### Crystals that contain germanium and their calculated refractive index, effective electron mass and shear modulus

We list 7 crystals that contain germanium in the table below. Each row shows the refractive index, effective electron mass and shear modulus of one crystal. These values were computed with PBEsol in VASP.

```
crystal     structure  long-wavelength refractive index  electron mass (mₑ)  shear modulus (GPa)
RbKGeF6          P3m1                               1.5               0.642                12.27
SiGe2SnO8          C2                               1.7               0.528                19.17
ScInSiGeO7         P1                               1.9               0.431                55.19
HfGeO4           P2/c                               2.0               0.552                56.75
SiGe2SnO8          P2                               2.1               0.242               121.09
ZrSi3Ge2N8         C2                               2.4               0.452                88.38
Si4GePbN8       F-43m                               2.6               0.199               159.33
```

The shear modulus ranges from 12.27 GPa for RbKGeF6 to 159.33 GPa for Si4GePbN8. Where the refractive index is higher, the shear modulus is usually higher too. ZrSi3Ge2N8 and SiGe2SnO8 (P2) go against this tendency. The refractive index of ZrSi3Ge2N8 is higher, at 2.4 against 2.1. Yet its shear modulus is lower, at 88.38 GPa against 121.09 GPa.

Not every crystal here has necessarily been made. The calculations cannot tell us which ones can be. Some exist only on paper.